This table brings together 8 crystals of space group Pm that contain silicon and their maximum zone-centre phonon frequency without LO shift, minimum optical phonon frequency, formation energy and volume per atom. The numbers come from PET-OMat-S calculations run in UPET.

<table>
<tr><th>crystal</th><th>max. phonon at Γ, no LO shift (cm⁻¹)</th><th>min. optical phonon at Γ (cm⁻¹)</th><th>formation energy (eV/atom)</th><th>volume per atom (Å³)</th></tr>
<tr><td>ZrTi2NbSi4</td><td>430.37</td><td>158.9</td><td>-0.76</td><td>15.760</td></tr>
<tr><td>Pd2Pt6Si7Ge</td><td>401.35</td><td>10.6</td><td>-0.62</td><td>15.457</td></tr>
<tr><td>HfTi7Si8</td><td>446.28</td><td>120.3</td><td>-0.77</td><td>15.256</td></tr>
<tr><td>ZrCoPt2Si4</td><td>369.95</td><td>51.1</td><td>-0.55</td><td>15.085</td></tr>
<tr><td>Ti3VSi3Ge</td><td>443.97</td><td>140.0</td><td>-0.61</td><td>14.814</td></tr>
<tr><td>ZrV3Si4</td><td>457.46</td><td>169.1</td><td>-0.49</td><td>14.388</td></tr>
<tr><td>NiCu2PtSi4</td><td>372.17</td><td>84.3</td><td>-0.22</td><td>13.770</td></tr>
<tr><td>TaCo4Ni3Si4</td><td>434.17</td><td>65.3</td><td>-0.42</td><td>11.651</td></tr>
</table>

A higher minimum optical phonon frequency mostly goes with a higher maximum zone-centre phonon frequency without LO shift here, although the trend is not strict. Not every crystal fits, though. ZrTi2NbSi4 has a higher minimum optical phonon frequency than HfTi7Si8 (158.9 cm⁻¹ against 120.3 cm⁻¹), yet a lower maximum zone-centre phonon frequency without LO shift (430.37 cm⁻¹ against 446.28 cm⁻¹). Of all the crystals in the table, ZrV3Si4 has the highest maximum zone-centre phonon frequency without LO shift at 457.46 cm⁻¹, while ZrCoPt2Si4 has the lowest maximum zone-centre phonon frequency without LO shift at 369.95 cm⁻¹.